### Computed density of states at the Fermi level and mean nearest-neighbour distance for crystals that contain indium

We calculate density of states at the Fermi level and mean nearest-neighbour distance for 12 crystals that contain indium with PBE, running the unnamed code, and list the results below.

```json
[
  {"crystal": "InMo", "structure": "CsCl type", "DOS at the Fermi level (states/eV per atom)": 0.96, "mean nearest-neighbour distance (Å)": 2.87},
  {"crystal": "InSb", "structure": "NiAs type", "DOS at the Fermi level (states/eV per atom)": 0.53, "mean nearest-neighbour distance (Å)": 3.09},
  {"crystal": "CaInAs", "structure": "P-62m", "DOS at the Fermi level (states/eV per atom)": 0.52, "mean nearest-neighbour distance (Å)": 3.05},
  {"crystal": "InPb", "structure": "R-3m", "DOS at the Fermi level (states/eV per atom)": 0.47, "mean nearest-neighbour distance (Å)": 3.47},
  {"crystal": "InSb", "structure": "Immm", "DOS at the Fermi level (states/eV per atom)": 0.42, "mean nearest-neighbour distance (Å)": 3.06},
  {"crystal": "InNi2As", "structure": "Pmn2_1", "DOS at the Fermi level (states/eV per atom)": 0.37, "mean nearest-neighbour distance (Å)": 2.44},
  {"crystal": "In3AsP2", "structure": "P4mm", "DOS at the Fermi level (states/eV per atom)": 0.37, "mean nearest-neighbour distance (Å)": 2.62},
  {"crystal": "InGeBiSe4", "structure": "I-4m2", "DOS at the Fermi level (states/eV per atom)": 0.22, "mean nearest-neighbour distance (Å)": 2.83},
  {"crystal": "InBSbN", "structure": "P3m1", "DOS at the Fermi level (states/eV per atom)": 0.17, "mean nearest-neighbour distance (Å)": 1.91},
  {"crystal": "NaGaInCuO4", "structure": "P3m1", "DOS at the Fermi level (states/eV per atom)": 0.16, "mean nearest-neighbour distance (Å)": 2.02},
  {"crystal": "InAg3O2", "structure": "R-3m", "DOS at the Fermi level (states/eV per atom)": 0.08, "mean nearest-neighbour distance (Å)": 2.14},
  {"crystal": "GaInCuAgO4", "structure": "P3m1", "DOS at the Fermi level (states/eV per atom)": 0.05, "mean nearest-neighbour distance (Å)": 2.01}
]
```

The table shows the density of states at the Fermi level mostly following the mean nearest-neighbour distance: larger mean nearest-neighbour distance, higher density of states at the Fermi level. Compare InPb with InMo: the mean nearest-neighbour distance of InPb is larger (3.47 Å against 2.87 Å), and still its density of states at the Fermi level is lower, at 0.47 states/eV per atom against 0.96 states/eV per atom. The comparison of InAg3O2 with InBSbN yields a further exception. Here InAg3O2 shows the larger mean nearest-neighbour distance, 2.14 Å against 1.91 Å for InBSbN, and still its density of states at the Fermi level is lower, namely 0.08 states/eV per atom rather than 0.17 states/eV per atom. The density of states at the Fermi level is highest for InMo (0.96 states/eV per atom) and lowest for GaInCuAgO4 (0.05 states/eV per atom). Among these crystals, 3 contain oxygen. Their density of states at the Fermi level averages 0.10 states/eV per atom, while the rest average 0.45 states/eV per atom.